Data on formation energy, Debye temperature and longitudinal speed of sound for crystals of space group R3

Using SevenNet 0.13.0 with SevenNet-0, we calculated the formation energy, Debye temperature and longitudinal speed of sound of 9 crystals of space group R3, and the results are collected in the table. Values of mean atomic mass follow from the formula alone.

| crystal | formation energy (eV/atom) | mean atomic mass (u) | elastic Debye temperature (K) | longitudinal speed of sound (km/s) |
|---|---|---|---|---|
| ZrHf3W2N6 | −1.0174 | 90 | 415.79 | 5.365 |
| GaIn2BiO6 | −1.5165 | 60 | 357.67 | 5.039 |
| LuAlGa2O6 | −2.5751 | 44 | 501.46 | 6.318 |
| Li4TaNb2BiO12 | −2.2351 | 40 | 457.73 | 5.391 |
| Mg2HfSiO6 | −2.9215 | 35 | 580.49 | 6.834 |
| AlGa3O6 | −2.1473 | 33 | 605.91 | 7.513 |
| Mg2TiGeO6 | −2.5233 | 27 | 642.19 | 7.822 |
| Mg2ZrSiO6 | −2.8449 | 26 | 658.16 | 7.666 |
| Mg2TiSiO6 | −2.8264 | 22 | 732.49 | 8.635 |

As a rule, though not always, the entries with a higher Debye temperature also show a higher longitudinal speed of sound. Mg2ZrSiO6 and Mg2TiGeO6 run against this tendency: Mg2ZrSiO6 has the higher Debye temperature of the two (658.16 K against 642.19 K), yet its longitudinal speed of sound is lower (7.666 km/s against 7.822 km/s). For Mg2TiSiO6 8.635 km/s, Mg2ZrSiO6 7.666 km/s, Mg2HfSiO6 6.834 km/s, where one element moves down its group, the longitudinal speed of sound goes down at every step.